**Computed effective electron mass, effective hole mass and mean nearest-neighbour distance of selected crystals of space group Pmmn**

Below are the effective electron mass, effective hole mass and mean nearest-neighbour distance of 8 crystals of space group Pmmn. None of these values is measured: each was calculated with PBEsol, using VASP 6.6.1.

<table>
<tr><th>crystal</th><th>electron mass (mₑ)</th><th>hole mass (mₑ)</th><th>mean nearest-neighbour distance (Å)</th></tr>
<tr><td>ZnPbS2</td><td>0.28</td><td>0.30</td><td>2.5537</td></tr>
<tr><td>HfTiS4</td><td>1.28</td><td>0.31</td><td>2.3902</td></tr>
<tr><td>K3AuSi4</td><td>0.57</td><td>0.47</td><td>2.7510</td></tr>
<tr><td>CsAg2IBrCl</td><td>0.33</td><td>0.89</td><td>2.7850</td></tr>
<tr><td>SnPbOF2</td><td>0.47</td><td>1.98</td><td>2.2812</td></tr>
<tr><td>Hf2SiSnO8</td><td>0.40</td><td>1.99</td><td>1.9131</td></tr>
<tr><td>Ta2O5</td><td>0.41</td><td>2.16</td><td>1.9294</td></tr>
<tr><td>Nb2O5</td><td>0.59</td><td>2.17</td><td>1.8618</td></tr>
</table>

- CsAg2IBrCl has the largest mean nearest-neighbour distance in the table, at 2.7850 Å, whereas the smallest mean nearest-neighbour distance belongs to Nb2O5, at 1.8618 Å.
- The effective hole mass and the mean nearest-neighbour distance broadly move in opposite directions. A crystal with a larger effective hole mass will usually have a smaller mean nearest-neighbour distance, though not always.
- The trend does not hold everywhere. Compare CsAg2IBrCl and ZnPbS2, with an effective hole mass of 0.89 mₑ and 0.30 mₑ respectively. Although CsAg2IBrCl has the larger effective hole mass, its mean nearest-neighbour distance of 2.7850 Å is larger than the 2.5537 Å found for ZnPbS2.